Calculated values of Young's modulus, transverse speed of sound and Poisson's ratio across crystals of space group C2/m

Each row of the table corresponds to one of 17 crystals of space group C2/m and gives its Young's modulus, transverse speed of sound and Poisson's ratio. The values were calculated with MACE-MPA-0 using MACE.

| crystal | Young's modulus (GPa) | transverse speed of sound (km/s) | Poisson's ratio |
|---|---|---|---|
| ZrTi2MoC4 | 442.90 | 5.350 | 0.23 |
| Sc3HfAl2Ga2 | 131.75 | 3.090 | 0.24 |
| Na2CrInO4 | 154.73 | 3.602 | 0.24 |
| HfTi5N6 | 376.17 | 4.643 | 0.25 |
| V2NiS4 | 118.11 | 3.190 | 0.26 |
| Hf4Al6AgAu | 206.47 | 2.966 | 0.26 |
| HfTiSn2S8 | 61.93 | 2.365 | 0.28 |
| ZrTi2N3 | 317.31 | 4.555 | 0.28 |
| GeSn3O8 | 238.55 | 3.777 | 0.28 |
| NbAlO4 | 187.25 | 4.163 | 0.31 |
| Co2Cu | 183.91 | 2.810 | 0.31 |
| LiPbIO | 18.29 | 1.119 | 0.33 |
| ScGaCu2O4 | 130.95 | 3.077 | 0.34 |
| Ta3NbO8 | 201.26 | 2.910 | 0.36 |
| Ca2CdC3N6 | 63.40 | 2.801 | 0.36 |
| LaYRu4Sb4 | 88.88 | 1.934 | 0.37 |
| TaNb4N5 | 173.95 | 2.588 | 0.40 |

The Young's modulus ranges from 18.29 GPa for LiPbIO up to 442.90 GPa for ZrTi2MoC4. As a rule, though not without exceptions, the crystals whose transverse speed of sound is higher are also those whose Young's modulus is higher. An example that runs the other way is V2NiS4, whose transverse speed of sound of 3.190 km/s is higher than the 2.810 km/s of Co2Cu, while its Young's modulus, 118.11 GPa, is lower than the 183.91 GPa found for Co2Cu. A further exception is Na2CrInO4, which has a higher transverse speed of sound than Hf4Al6AgAu (3.602 km/s against 2.966 km/s), yet its Young's modulus, at 154.73 GPa, is lower than that of Hf4Al6AgAu, which is 206.47 GPa.